The values of electron affinity and band gap shown here for 12 films that contain antimony were obtained from calculations with r2SCAN+D4, run in VASP. Before these calculations, all structures were relaxed with PBEsol.

| crystal | crystal structure | film | electron affinity (eV) | band gap (eV) |
|---|---|---|---|---|
| BiSb3Te4Se2(010) | Cm | 6.3 Å | 4.6 | 0.26 |
| KCdSb(100) | P4/nmm | 11.9 Å | 3.0 | 0.48 |
| GaIn2SbAs2(11-20) | P3m1 | 6.5 Å | 4.5 | 0.48 |
| SrZn2Sb2(10-11) | P-3m1 | 13.8 Å | 3.8 | 0.51 |
| Rb3Sb(0001) | P6_3/mmc | 22.3 Å | 1.6 | 0.52 |
| B10Sb2P3N5(11-20) | – | 7 Å, Sb at the surface | 3.9 | 0.70 |
| GaIn2Sb3(100) | I-4m2 | 9.0 Å | 4.0 | 0.73 |
| AlGa4Sb5(11-20) | R3m | 8.7 Å | 4.0 | 0.79 |
| In2SbAs(110) | – | 9 Å, Sb at the surface | 3.7 | 0.92 |
| GaInSb2(100) | Pmn2_1 | 8.9 Å | 3.8 | 1.20 |
| In4SbPN2(100) | – | 8 Å, Sb at the surface | 4.0 | 1.27 |
| InAlSb2(11-20) | P3m1 | 4.5 Å | 3.7 | 1.67 |

Knowing the band gap of a crystal in this set says little about its electron affinity. SrZn2Sb2(10-11) and Rb3Sb(0001) have nearly the same band gap (0.51 eV and 0.52 eV), yet their electron affinities differ clearly: 3.8 eV and 1.6 eV.